# Data brief: net spin moment per atom and density of crystals that contain zinc

For 10 crystals that contain zinc, the net spin moment per atom and density were calculated with PBE using VASP 6.6.1. The results are tabulated below.

| crystal | structure | net moment per atom (μB) | density (g/cm³) |
|---|---|---|---|
| MnZnSe2 | P3m1 | 1.25 | 4.654 |
| Na2MnZnSb2 | P-4m2 | 0.00 | 4.629 |
| ZnCo2Ge | Heusler | 0.09 | 8.966 |
| MnZnCo4S8 | F-43m | 0.36 | 4.564 |
| ZnNiC2O6 | R-3 | 0.20 | 4.255 |
| ZnCu2SiO4 | P-3m1 | 0.04 | 5.307 |
| ZnFe3C | Pm-3m | 0.82 | 7.572 |
| MgZn3CoO5 | Imm2 | 0.30 | 5.989 |
| Zn2CdCuO4 | Amm2 | 0.11 | 5.496 |
| MnZn3 | P4/mmm | 0.00 | 7.476 |

In this set, the density did not follow the net spin moment per atom in any clear way.